Below you find the formation energies for 19 crystals that contain tungsten. The numbers are calculated values. We used PBEsol in GPAW 26.7.0. Unlike the other columns, the mean atomic mass depends only on the formula.

| crystal | formation energy (eV/atom) | mean atomic mass (u) |
|---|---|---|
| HfW3O8 (Pmmm) | −2.20 | 71.50 |
| ZnWO4 (F-43m) | −1.92 | 52.20 |
| WPb3O6 (Fm-3m) | −1.36 | 90.14 |
| Zr2W3N5 (P-6m2) | −0.92 | 80.40 |
| W2MoS6O3 (Cmmm) | −0.75 | 58.67 |
| Nb3Ni4WSi4 (Pm) | −0.71 | 67.47 |
| VW7N8 (P3m1) | −0.51 | 90.62 |
| TiW3Si8 (Immm) | −0.47 | 68.67 |
| TiV2WSi4 (Pmm2) | −0.38 | 55.74 |
| Hf2WMoSi4 (Pmm2) | −0.35 | 93.64 |
| HfW3Se8 (P1) | −0.31 | 113.48 |
| NiPd2WSi2 (P3m1) | −0.28 | 85.26 |
| WSiGe (Pmc2_1) | −0.22 | 94.85 |
| Ru3WGe4 (R3) | −0.20 | 97.20 |
| WSe3 (P2_1/c) | −0.08 | 105.19 |
| TaW2Mo3 (Pm) | −0.06 | 139.41 |
| TaW2C2 (P6_3/mmc) | −0.04 | 114.53 |
| CoPdW8Si2 (P422) | −0.04 | 141.02 |
| PtW3 (Cu3Au type) | −0.02 | 186.65 |

Compare the mean atomic mass with the formation energy. On the whole, a higher mean atomic mass comes with a higher formation energy. WPb3O6 and TiV2WSi4 break the pattern. WPb3O6 has the higher mean atomic mass, at 90.14 u against 55.74 u. Its formation energy, −1.36 eV/atom, is lower than the −0.38 eV/atom of TiV2WSi4.